**The maximum atomic spin moment and gap between filled and empty levels of point defects in crystals that contain silicon**

Below are calculated values for 9 point defects in crystals that contain silicon. The table gives the maximum atomic spin moment and gap between filled and empty levels, computed with PBE in VASP 6.6.1. These calculations start from structures relaxed with a different method, PBEsol.

```
crystal       crystal structure                                          defect  max. spin moment of an atom (μB)  gap between filled and empty levels (eV)
SiGe7                     P-43m     Ge vacancy (next to 4 Ge), cell of 31 atoms                             0.000                                      0.00
Sc2Si2O7                   C2/m                                          25% Mg                             0.166                                      0.00
TiSiO4                       C2                      Ta-doped, cell of 36 atoms                             0.198                                      0.00
Mg2SiGeN4                  P2_1      Mg vacancy (site 1 of 2), cell of 31 atoms                             0.311                                      0.00
Li4Cd2SiGeO8                 Pm      Cd vacancy (site 1 of 2), cell of 31 atoms                             0.327                                      0.00
CaTiSiO5                   C2/c                    Ca vacancy, cell of 31 atoms                             0.423                                      0.24
SiGeO4                     Cmmm  12.5% N, +2% biaxial strain in the (001) plane                             0.578                                      0.33
TiSi2O6                    C222                      Ta-doped, cell of 36 atoms                             0.578                                      0.82
Si2GeO6                      C2                    Ge vacancy, cell of 35 atoms                             0.738                                      0.33
```

At the top of the range in maximum atomic spin moment is the Ge vacancy in Si2GeO6, with 0.738 μB. At the bottom is the Ge vacancy in SiGe7, with 0.000 μB. Crystals with a larger gap between filled and empty levels mostly have a larger maximum atomic spin moment as well. Compare Ta-doped TiSi2O6 with the Ge vacancy in Si2GeO6. The gap between filled and empty levels is 0.82 eV for Ta-doped TiSi2O6 and 0.33 eV for the Ge vacancy in Si2GeO6. The maximum atomic spin moment is 0.578 μB for Ta-doped TiSi2O6 and 0.738 μB for the Ge vacancy in Si2GeO6, so it is smaller for the crystal with the larger gap between filled and empty levels.